This page collects calculated density, mean nearest-neighbour distance and formation energy for 13 crystals that contain cobalt. The calculations used PBE as implemented in VASP 6.6.1. The column for mean atomic mass is taken from the formula of each crystal rather than calculated.

| crystal | density (g/cm³) | mean nearest-neighbour distance (Å) | formation energy (eV/atom) | mean atomic mass (u) |
|---|---|---|---|---|
| CoRuSi4 (R-3m) | 5.398 | 2.32 | -0.3629 | 45 |
| FeCo3Ni3Ru (Pmm2) | 9.265 | 2.50 | 0.0481 | 64 |
| Hf4Co7Ge6 (Im-3m) | 10.771 | 2.51 | -0.5877 | 92 |
| CdCo4CuO8 (F-43m) | 6.275 | 1.95 | -1.0044 | 39 |
| AlCo (P2/m) | 5.948 | 2.46 | -0.4245 | 43 |
| HfCo2WSi2 (Pmc2_1) | 11.046 | 2.40 | -0.6498 | 89 |
| MnFe2Co3 (Cmmm) | 8.177 | 2.46 | -0.0674 | 57 |
| TaAl4Co (R-3m) | 5.722 | 2.51 | 0.0527 | 58 |
| CoNiPtSi6 (Imm2) | 6.298 | 2.35 | -0.4320 | 53 |
| Al2CoNi (I4/mmm) | 5.980 | 2.48 | -0.6092 | 43 |
| Li2FeCoP2 (P-4m2) | 4.022 | 2.34 | -0.7117 | 32 |
| Co2NiRuSi8 (R3m) | 5.153 | 2.32 | -0.4004 | 42 |
| Fe2Co3Pd (P3m1) | 9.002 | 2.49 | 0.0911 | 66 |

Crystals with a larger mean nearest-neighbour distance mostly have a higher mean atomic mass as well. An exception appears with TaAl4Co, whose mean nearest-neighbour distance of 2.51 Å exceeds that of HfCo2WSi2 (2.40 Å). Its mean atomic mass, 58 u, is nevertheless lower than that of HfCo2WSi2, 89 u. A further case is AlCo against CoNiPtSi6: mean nearest-neighbour distance of 2.46 Å for AlCo and 2.35 Å for CoNiPtSi6, so AlCo has the larger mean nearest-neighbour distance, whereas the mean atomic mass of AlCo is lower (43 u against 53 u). With a mean nearest-neighbour distance of 2.51 Å for Hf4Co7Ge6 and 2.49 Å for Fe2Co3Pd, the two are close in mean nearest-neighbour distance, yet their mean atomic masses differ clearly: 92 u against 66 u.